## Computed values for crystals that contain beryllium: band gap and formation energy

The table lists the band gap and formation energy of 7 crystals that contain beryllium, calculated with PBEsol in VASP. Of the listed quantities, the mean atomic mass is the one that does not depend on the calculations, since the formula determines it.

| crystal | structure | mean atomic mass (u) | band gap (eV) | formation energy (eV/atom) |
|---|---|---|---|---|
| BeHg3TeS3 | Pmm2 | 104.3 | 0.0 | -0.06 |
| BeCd2HgSe4 | Pmm2 | 93.8 | 0.4 | -0.48 |
| Be5Hg2TeS6 | R3m | 54.7 | 0.0 | -0.59 |
| BeHg2Te2S | Imm2 | 116.2 | 0.0 | -0.20 |
| MgBe7 | P-6m2 | 10.9 | 0.0 | 0.26 |
| Zn3Be2Se4S | R3m | 56.2 | 2.0 | -0.70 |
| Be3Ni | I4/mmm | 21.4 | 0.0 | -0.30 |

The highest formation energy belongs to MgBe7, at 0.26 eV/atom. The lowest formation energy belongs to Zn3Be2Se4S, at -0.70 eV/atom. The formation energy mostly runs against the band gap: crystals with a larger band gap generally show a lower formation energy. Compare BeCd2HgSe4 with Be5Hg2TeS6: the band gap is larger for BeCd2HgSe4 (0.4 eV) than for Be5Hg2TeS6 (0.0 eV), while the formation energy of BeCd2HgSe4 (-0.48 eV/atom) is higher than that of Be5Hg2TeS6 (-0.59 eV/atom). This is an exception to the tendency.